## A comparison of distance to the site's neighbours and change in volume per atom for point defects in crystals that contain antimony

In the following table I have gathered the distance to the site's neighbours and change in volume per atom of 13 point defects in crystals that contain antimony, which were obtained from PBE calculations carried out in VASP.

```
crystal	crystal structure	defect	mean distance to neighbours (Å)	change in volume (%)
InSb	zinc blende	P-doped, cell of 32 atoms	2.64	-2.0
GaIn2Sb2As	P3m1	Al-doped, cell of 24 atoms	2.61	-1.8
K3SbSe4	R3c	As-doped, cell of 32 atoms	2.37	-0.8
Mg6BiSbAs2	Fmm2	Se-doped, cell of 50 atoms	2.85	0.8
Ga4SbAs3	R3m	25% Sn	2.84	8.3
RuSb2	Pnnm	Ir-doped, −2.4% biaxial strain in the (001) plane, cell of 24 atoms	2.65	0.8
AlGaSbAs	P3m1	In-doped, cell of 36 atoms	2.74	1.1
Al2In4Sb3P3	Cm	25% Ge	2.65	0.7
Al6SbAs5	P3m1	Ge-doped, cell of 48 atoms	2.45	-0.1
Al3In3Sb4P2	P3m1	Se-doped, cell of 36 atoms	2.81	1.5
NiSb3	Im-3	25% Fe	2.54	-1.5
Al3Ga2InSb6	P3m1	Cd-doped, cell of 36 atoms	2.81	0.4
Ga3SbAs2	P3m1	Ge-doped, cell of 36 atoms	2.45	-1.4
```

Crystals with a larger change in volume per atom tend to have a larger distance to the site's neighbours as well, although this is a general tendency and not a strict rule. An example that breaks the trend is As-doped K3SbSe4, whose change in volume per atom of -0.8 % is larger than the -2.0 % of P-doped InSb, but whose distance to the site's neighbours of 2.37 Å is smaller than the 2.64 Å of P-doped InSb. The two ends of the range of change in volume per atom are Ga4SbAs3 with 25% Sn, with the largest change in volume per atom of 8.3 %, and P-doped InSb, with the smallest change in volume per atom of -2.0 %.